Point defects in crystals that contain carbon: distance to the site's neighbours and density of states near the Fermi level

The values in the table are not measured but calculated: distance to the site's neighbours and density of states near the Fermi level for 9 point defects in crystals that contain carbon, obtained with r2SCAN in VASP.

```json
[
  {"crystal": "Si3GeC2", "crystal structure": "Cm", "defect": "P-doped, cell of 24 atoms", "mean distance to neighbours (Å)": 1.88, "DOS within 0.4 eV of the Fermi level (states/eV per atom)": 0.13},
  {"crystal": "V2CN", "crystal structure": "P4/mmm", "defect": "W-doped, cell of 32 atoms", "mean distance to neighbours (Å)": 2.10, "DOS within 0.4 eV of the Fermi level (states/eV per atom)": 0.66},
  {"crystal": "Si4GeC3", "crystal structure": "Amm2", "defect": "P-doped, cell of 32 atoms", "mean distance to neighbours (Å)": 2.16, "DOS within 0.4 eV of the Fermi level (states/eV per atom)": 0.09},
  {"crystal": "Ti4WC5", "crystal structure": "R-3m", "defect": "20% N", "mean distance to neighbours (Å)": 2.19, "DOS within 0.4 eV of the Fermi level (states/eV per atom)": 0.29},
  {"crystal": "VCrSiC", "crystal structure": "R3m", "defect": "14.3% Ta", "mean distance to neighbours (Å)": 2.21, "DOS within 0.4 eV of the Fermi level (states/eV per atom)": 0.57},
  {"crystal": "HfTaC2", "crystal structure": "Cm", "defect": "16.7% N", "mean distance to neighbours (Å)": 2.28, "DOS within 0.4 eV of the Fermi level (states/eV per atom)": 0.26},
  {"crystal": "Ti6CN5", "crystal structure": "C2/m", "defect": "P-doped, cell of 24 atoms", "mean distance to neighbours (Å)": 2.30, "DOS within 0.4 eV of the Fermi level (states/eV per atom)": 0.40},
  {"crystal": "Zr3CN2", "crystal structure": "I4/mmm", "defect": "25% O", "mean distance to neighbours (Å)": 2.34, "DOS within 0.4 eV of the Fermi level (states/eV per atom)": 0.27},
  {"crystal": "Ta3Nb3B4C2", "crystal structure": "P-3m1", "defect": "O-doped, cell of 36 atoms", "mean distance to neighbours (Å)": 2.40, "DOS within 0.4 eV of the Fermi level (states/eV per atom)": 0.25}
]
```

Looking down the density of states near the Fermi level column, the largest value belongs to W-doped V2CN (0.66 states/eV per atom) and the smallest to P-doped Si4GeC3 (0.09 states/eV per atom). Comparing the distance to the site's neighbours and the density of states near the Fermi level column, we find no clear trend between them.